Calculated lattice parameter b, lattice parameter a and phonon-limited resistivity at 300 K of crystals of space group Pmc2_1

For 8 crystals of space group Pmc2_1, the lattice parameter b, lattice parameter a and phonon-limited resistivity at 300 K were calculated with the unnamed code at the r2SCAN level and are given in the table.

| crystal | b (Å) | a (Å) | resistivity from phonons at 300 K (μΩ cm) |
|---|---|---|---|
| NiPdGe2 | 6.07 | 3.505 | 15 |
| PtIrSi2 | 6.05 | 3.545 | 23 |
| NiPtGe2 | 6.03 | 3.570 | 19 |
| PdPtSi2 | 6.02 | 3.551 | 21 |
| CoPtSi2 | 5.91 | 3.381 | 26 |
| CoNiGe2 | 5.90 | 3.397 | 35 |
| NiPdSi2 | 5.88 | 3.379 | 14 |
| NiPtSi2 | 5.81 | 3.454 | 16 |

The phonon-limited resistivity at 300 K ranges from 14 μΩ cm for NiPdSi2 to 35 μΩ cm for CoNiGe2. A clear trend of the phonon-limited resistivity at 300 K with the lattice parameter a is not found for these crystals.